# Calculated surface energy, minimum direct gap and ionisation energy of films with (11-20) faces

The table below lists the surface energy, minimum direct gap and ionisation energy of 8 films with (11-20) faces, calculated with PBEsol in GPAW.

```
crystal,crystal structure,film,surface energy (J/m²),minimum direct gap (eV),ionisation energy (eV)
CsRbTiF6(11-20),P3m1,9.1 Å,0.273,4.5,7.9
Na2TaNbO6(11-20),R-3,8.2 Å,1.173,2.5,6.5
KNaF2(11-20),R-3m,3.5 Å,0.369,5.0,6.1
LiAlS2(11-20),P3m1,11.3 Å,0.297,2.4,6.1
Mg4TeSeS2(11-20),P3m1,6.3 Å,0.460,2.6,5.7
ZnSnTe3(11-20),R3m,4.2 Å,0.143,1.0,5.0
CuH(11-20),wurtzite,4.2 Å,0.719,0.8,4.7
AlGaBi2(11-20),P3m1,8.9 Å,0.385,0.8,4.5
```

The highest ionisation energy in the table belongs to CsRbTiF6(11-20) (7.9 eV), and the lowest to AlGaBi2(11-20) (4.5 eV). As a rule, though not without exceptions, a larger minimum direct gap goes together with a higher ionisation energy in this table. One departure from the trend: KNaF2(11-20) has a larger minimum direct gap than Na2TaNbO6(11-20) (5.0 eV versus 2.5 eV), while its ionisation energy is lower (6.1 eV versus 6.5 eV).